The table below lists the maximum gap near the Fermi level, maximum atomic spin moment and outward shift of the neighbours of 6 point defects in crystals that contain hafnium, calculated with r2SCAN+D3(BJ)-ATM in the unnamed code.

| crystal | crystal structure | defect | max. gap near the Fermi level (eV) | max. spin moment of an atom (μB) | mean outward shift of neighbours (Å) |
|---|---|---|---|---|---|
| Zr2HfTiO8 | I-4 | Ti vacancy, cell of 47 atoms | 2.2 | 0.75 | 0.16 |
| Zr2HfTiSi4O16 | C2 | Si vacancy (site 1 of 3), cell of 23 atoms | 1.6 | 0.74 | 0.15 |
| ZrHf2TiO8 | P-42m | Hf vacancy, cell of 47 atoms | 3.1 | 0.55 | 0.22 |
| Hf3N4 | I-43d | Hf vacancy, cell of 27 atoms | 1.7 | 0.44 | 0.49 |
| HfSF2 | P4/mmm | F vacancy, cell of 31 atoms | 1.0 | 0.07 | -0.06 |
| Hf2SeS3 | P3m1 | Se vacancy, cell of 23 atoms | 1.1 | 0.00 | 0.00 |

There is a general tendency for the maximum gap near the Fermi level to be larger in crystals whose maximum atomic spin moment is larger. The Ti vacancy in Zr2HfTiO8 and the Hf vacancy in ZrHf2TiO8 run against this tendency. The Ti vacancy in Zr2HfTiO8 has the larger maximum atomic spin moment of the two (0.75 μB against 0.55 μB), yet its maximum gap near the Fermi level is smaller (2.2 eV against 3.1 eV).

The maximum atomic spin moment ranges from 0.00 μB for the Se vacancy in Hf2SeS3 to 0.75 μB for the Ti vacancy in Zr2HfTiO8. Averaged over the 3 crystals that contain oxygen, the maximum atomic spin moment is 0.68 μB. For the others the average is 0.17 μB.